## Volumes per atom, crystals of space group P4/nmm that contain fluorine

For 6 crystals of space group P4/nmm that contain fluorine, volumes per atom as calculated with PBE using VASP. Mean atomic mass: from the formula, not from the calculations.

| crystal | volume per atom (Å³) | mean atomic mass (u) |
|---|---|---|
| CaGaF3 | 16.2 | 33.36 |
| BeHF | 7.3 | 9.67 |
| ScF | 15.9 | 31.98 |
| SiBF | 9.8 | 19.30 |
| BaZnSbF | 25.0 | 85.87 |
| InNiF | 14.2 | 64.17 |

The largest volume per atom belongs to BaZnSbF at 25.0 Å³, the smallest volume per atom to BeHF at 7.3 Å³. Crystals with a higher mean atomic mass mostly have a larger volume per atom. InNiF and CaGaF3 go against this. InNiF has the higher mean atomic mass (64.17 u against 33.36 u) but a smaller volume per atom (14.2 Å³ against 16.2 Å³).